For 14 crystals of space group I4/mcm that contain oxygen, the lattice parameter a and band gap listed in the table are results of calculations carried out with VASP at the r2SCAN level. The mean atomic mass given in the table is not a calculated result but follows directly from the chemical formula.

```
crystal,a (Å),band gap (eV),mean atomic mass (u)
AlGaO3,5.26,1.06,28.94
GaBiO3,5.43,1.76,65.34
ScBiO3,5.67,1.27,60.39
Na3SeO4F,6.47,4.38,25.66
HfPbO3,5.77,2.68,86.74
VCdO3,5.31,0.00,42.27
SrZrO3,5.78,4.20,45.37
SrRuO3,5.52,0.00,47.34
CaRuO3,5.39,0.00,37.83
BaZrO3,5.95,3.73,55.31
CdTiO3,5.39,2.30,41.65
CaZrO3,5.66,4.29,35.86
HfCdO3,5.61,1.74,67.78
EuTiO3,5.47,0.00,49.56
```

In most of these crystals a larger lattice parameter a is matched by a larger band gap, although this holds as a tendency rather than a rule. One departure from the trend concerns SrRuO3 and CdTiO3. Although the lattice parameter a of SrRuO3 is larger, at 5.52 Å compared with 5.39 Å, its band gap is smaller, 0.00 eV against 2.30 eV. With almost matching lattice parameters a of 5.43 Å and 5.47 Å, GaBiO3 and EuTiO3 nonetheless differ distinctly in band gap (1.76 eV versus 0.00 eV).